**Table of reflectance at 589 nm and volume per atom, crystals of space group Cc that contain sulfur**

For 6 crystals of space group Cc that contain sulfur, the reflectance at 589 nm and volume per atom were calculated with HSE06 in VASP 6.6.1. The values are given below.

| crystal | reflectance at 589 nm (%) | volume per atom (Å³) |
|---|---|---|
| In2S3 | 16.48 | 26.748 |
| AlGaTeSeS | 18.54 | 27.588 |
| Ga2S3 | 16.60 | 22.098 |
| GaInS3 | 16.36 | 24.890 |
| Al2TeSeS | 17.39 | 27.241 |
| Ga2TeSeS | 19.83 | 27.765 |

As a rule, the reflectance at 589 nm rises with the volume per atom in this table. Against the tendency, the reflectance at 589 nm of In2S3 is lower than that of Ga2S3 (16.48 % against 16.60 %), although In2S3 has the larger volume per atom (26.748 Å³ against 22.098 Å³). The 3 crystals that contain selenium have a mean reflectance at 589 nm of 18.59 %, the others one of 16.48 %.